**Computed values of Debye temperature, elastic constant C33 and mean nearest-neighbour distance for crystals of space group I-4**

This table gives calculated values of the Debye temperature, elastic constant C33 and mean nearest-neighbour distance for 8 crystals of space group I-4, with every calculation done in SevenNet 0.13.0 at the SevenNet-l3i5 level.

| crystal | elastic Debye temperature (K) | C33 (GPa) | mean nearest-neighbour distance (Å) |
|---|---|---|---|
| Si4GeC5 | 864 | 295.85 | 1.9070 |
| Si4SnC5 | 790 | 287.40 | 1.9262 |
| Si4PbC5 | 661 | 271.57 | 1.9299 |
| W2SiGeO8 | 449 | 323.39 | 1.8142 |
| HfGe2SnO8 | 447 | 238.17 | 1.8512 |
| MgBeSi2As4 | 308 | 87.23 | 2.3598 |
| ZnIn2S4 | 232 | 49.36 | 2.4113 |
| GaInCdSe4 | 189 | 43.45 | 2.5181 |

The Debye temperature ranges from 189 K for GaInCdSe4, which has the lowest Debye temperature, up to 864 K for Si4GeC5, which has the highest Debye temperature. Crystals with a higher Debye temperature tend to have a higher elastic constant C33 as well, although this is a general tendency and not a strict rule. Not all crystals fit this pattern, as the case of Si4SnC5 and W2SiGeO8 shows: the Debye temperature of Si4SnC5 is higher (790 K against 449 K), while its elastic constant C33 is lower (287.40 GPa against 323.39 GPa). Among the 3 crystals that contain carbon, the Debye temperature averages 772 K, whereas the other crystals average 325 K.